The density of states near the Fermi level, Drude plasma energy and product of resistivity and mean free path of crystals of space group P-3m1

This section collects the density of states near the Fermi level, Drude plasma energy and product of resistivity and mean free path of 9 crystals of space group P-3m1. Every value was obtained from r2SCAN calculations carried out in the unnamed code. The geometries were taken from an earlier relaxation with PBEsol.

```
crystal     DOS within 0.2 eV of the Fermi level (states/eV per atom)  Drude plasma energy (eV)  resistivity × mean free path (×10⁻¹⁶ Ω m²)
IrRu                                                             0.81                      8.19                                       5.130
IrMo                                                             0.72                      6.64                                       7.110
CaCu2Sb2                                                         0.34                      4.30                                      18.902
TiTa2Ru3                                                         1.02                      5.03                                       8.194
AgAuPd2Sn2                                                       0.26                      6.18                                      14.591
TiAl2Ru3                                                         0.55                      4.68                                      10.848
CaSn2Sb2                                                         0.54                      3.29                                      23.209
CuIr                                                             0.81                      6.49                                       6.723
InAuPd2Sn2                                                       0.36                      7.06                                       9.996
```

The product of resistivity and mean free path and the density of states near the Fermi level broadly move in opposite directions. Where the product of resistivity and mean free path is larger, the density of states near the Fermi level is usually lower. The trend does not hold for every pair. For CaSn2Sb2 the product of resistivity and mean free path is 23.209 ×10⁻¹⁶ Ω m², larger than the 14.591 ×10⁻¹⁶ Ω m² of AgAuPd2Sn2, but the density of states near the Fermi level of CaSn2Sb2 is 0.54 states/eV per atom, which is higher than the 0.26 states/eV per atom found for AgAuPd2Sn2. Averaged over the 3 crystals that contain tin, the density of states near the Fermi level is 0.39 states/eV per atom, compared with 0.71 states/eV per atom for the others. At 1.02 states/eV per atom, the density of states near the Fermi level of TiTa2Ru3 is highest among these crystals, and at 0.26 states/eV per atom, that of AgAuPd2Sn2 is lowest.